## Crystals of space group Cmmm that contain oxygen, calculated band gaps

Listed: 9 crystals of space group Cmmm that contain oxygen, with their band gaps from PBEsol calculations in GPAW. The crystal structures were relaxed beforehand with r2SCAN. Unlike the other columns, the mean atomic mass is not a result of the calculations but of the formula.

| crystal | mean atomic mass (u) | band gap (eV) |
|---|---|---|
| ScNbO4 | 33.6 | 2.106 |
| Sr3ZrTi2O9 | 39.6 | 2.126 |
| YNbO4 | 41.0 | 2.265 |
| ScWO4 | 48.8 | 0.000 |
| LaNbO4 | 49.3 | 1.972 |
| IrRu3O8 | 52.0 | 0.000 |
| Ba2SrHfTi2O9 | 52.0 | 2.002 |
| WSO2 | 62.0 | 0.000 |
| Sr2Br2O | 70.2 | 3.146 |

There is no clear relation between the band gap and the mean atomic mass of these crystals.